The table lists the maximum shift of a host atom and gap between filled and empty levels of 7 bromine interstitials, calculated with PBEsol in GPAW.

| crystal | crystal structure | defect | max. shift of a host atom (Å) | gap between filled and empty levels (eV) |
|---|---|---|---|---|
| Sr2H2BrCl | P4mm | Br interstitial, cell of 25 atoms | 2.824 | 0.315 |
| Sr3AsBr3 | Pm-3m | Br interstitial, cell of 29 atoms | 1.591 | 0.000 |
| Li4BrCl3 | C2/m | Br interstitial, +3% biaxial strain in the (001) plane, cell of 33 atoms | 1.383 | 0.545 |
| LiBr | wurtzite | Br interstitial, cell of 37 atoms | 1.373 | 0.519 |
| Cs2Ge2I3Br3 | Cm | Br interstitial, cell of 31 atoms | 1.088 | 0.000 |
| CsBr | CsCl type | Br interstitial, cell of 33 atoms | 0.772 | 0.399 |
| RbBr | rock salt | Br interstitial, cell of 33 atoms | 0.340 | 0.000 |

The gap between filled and empty levels and the maximum shift of a host atom show no systematic relation here.